Elastic constant C13, minimum optical phonon frequency, mean nearest-neighbour distance and elastic constant C12 of crystals that contain cadmium

Table 1 gives calculated values of elastic constant C13, minimum optical phonon frequency, mean nearest-neighbour distance and elastic constant C12 for 13 crystals that contain cadmium. The calculations used PET-MAD-S 1.6 and were run in UPET 0.3.1.

```json
[
  {"crystal": "ZnCdCl4 (I-4)", "C13 (GPa)": 9.9, "min. optical phonon at Γ (cm⁻¹)": 54.85, "mean nearest-neighbour distance (Å)": 2.31, "C12 (GPa)": 3.9},
  {"crystal": "CsYCdN2 (P-4m2)", "C13 (GPa)": 12.1, "min. optical phonon at Γ (cm⁻¹)": 41.02, "mean nearest-neighbour distance (Å)": 2.51, "C12 (GPa)": 48.2},
  {"crystal": "Ca4Li2CdAg (R-3m)", "C13 (GPa)": 13.2, "min. optical phonon at Γ (cm⁻¹)": 61.26, "mean nearest-neighbour distance (Å)": 3.26, "C12 (GPa)": 16.2},
  {"crystal": "Mg2Zn3CdTe6 (P3m1)", "C13 (GPa)": 24.4, "min. optical phonon at Γ (cm⁻¹)": 20.35, "mean nearest-neighbour distance (Å)": 2.70, "C12 (GPa)": 27.3},
  {"crystal": "Mg2CdBi2 (P-3m1)", "C13 (GPa)": 26.3, "min. optical phonon at Γ (cm⁻¹)": 52.22, "mean nearest-neighbour distance (Å)": 2.98, "C12 (GPa)": 43.6},
  {"crystal": "ZnCdSe2 (R3m)", "C13 (GPa)": 36.1, "min. optical phonon at Γ (cm⁻¹)": 43.46, "mean nearest-neighbour distance (Å)": 2.50, "C12 (GPa)": 36.5},
  {"crystal": "CdPbSe2 (P-4m2)", "C13 (GPa)": 38.0, "min. optical phonon at Γ (cm⁻¹)": 24.77, "mean nearest-neighbour distance (Å)": 2.75, "C12 (GPa)": 30.1},
  {"crystal": "Cd2HgSeS2 (P3m1)", "C13 (GPa)": 39.3, "min. optical phonon at Γ (cm⁻¹)": 19.18, "mean nearest-neighbour distance (Å)": 2.58, "C12 (GPa)": 46.6},
  {"crystal": "Ca2CdSe2F2 (P-4m2)", "C13 (GPa)": 39.5, "min. optical phonon at Γ (cm⁻¹)": 59.89, "mean nearest-neighbour distance (Å)": 2.48, "C12 (GPa)": 20.6},
  {"crystal": "MgZn2Cd3S6 (P3m1)", "C13 (GPa)": 43.5, "min. optical phonon at Γ (cm⁻¹)": 28.39, "mean nearest-neighbour distance (Å)": 2.42, "C12 (GPa)": 50.0},
  {"crystal": "BaCdW2O8 (I-4)", "C13 (GPa)": 62.9, "min. optical phonon at Γ (cm⁻¹)": 55.09, "mean nearest-neighbour distance (Å)": 1.92, "C12 (GPa)": 67.8},
  {"crystal": "HfCdMoO6 (P312)", "C13 (GPa)": 73.5, "min. optical phonon at Γ (cm⁻¹)": -39.64, "mean nearest-neighbour distance (Å)": 1.98, "C12 (GPa)": 156.1},
  {"crystal": "Cd3Pt2Sn (R3m)", "C13 (GPa)": 82.3, "min. optical phonon at Γ (cm⁻¹)": 42.04, "mean nearest-neighbour distance (Å)": 2.74, "C12 (GPa)": 84.5}
]
```

Of the crystals listed, HfCdMoO6 has the highest elastic constant C12, at 156.1 GPa. The lowest elastic constant C12 belongs to ZnCdCl4, at 3.9 GPa. In most cases, a higher elastic constant C13 goes with a higher elastic constant C12. A counterexample is found in Ca2CdSe2F2 and CsYCdN2. With 39.5 GPa against 12.1 GPa, Ca2CdSe2F2 has the higher elastic constant C13. With 20.6 GPa against 48.2 GPa, its elastic constant C12 is still lower than that of CsYCdN2.

In the table, a negative phonon frequency denotes an imaginary frequency. Such a frequency shows that the structure is not stable in this form.